The table lists the electron affinity, band gap and ionisation energy of 12 sheets that contain sulfur, calculated with WC in GPAW. All structures had previously been relaxed with r2SCAN.

| crystal | electron affinity (eV) | band gap (eV) | ionisation energy (eV) |
|---|---|---|---|
| W2MoTe2Se2S2 | 3.8 | 1.38 | 5.16 |
| W2MoSe2S4 | 4.0 | 1.62 | 5.63 |
| PtSnSe2S2 | 4.7 | 1.28 | 5.99 |
| Hf2SeS3 | 5.1 | 0.97 | 6.06 |
| Sc2Ge2S5 | 5.1 | 0.95 | 6.08 |
| Sn2SeS3 | 5.3 | 1.04 | 6.29 |
| ZrHfS4 | 5.4 | 1.06 | 6.45 |
| Sc2Sn2S5 | 5.5 | 0.20 | 5.69 |
| Sc2Pb2S5 | 5.6 | 0.58 | 6.21 |
| ZrSn2Se5S | 5.6 | 0.38 | 6.01 |
| ZrSn2S6 | 5.7 | 0.93 | 6.65 |
| HfSn3Se2S6 | 5.8 | 0.45 | 6.30 |

At 6.65 eV, the ionisation energy of ZrSn2S6 is the highest in the set. The ionisation energy of W2MoTe2Se2S2, 5.16 eV, is the lowest. In general, a higher ionisation energy goes with a larger electron affinity in this table.

One exception is Sc2Ge2S5 compared with Sc2Sn2S5. Its ionisation energy of 6.08 eV exceeds the 5.69 eV of Sc2Sn2S5, while its electron affinity of 5.1 eV is smaller than the 5.5 eV of Sc2Sn2S5. Of the crystals listed, 3 contain zirconium. Their mean ionisation energy is 6.37 eV, while the others average 5.93 eV.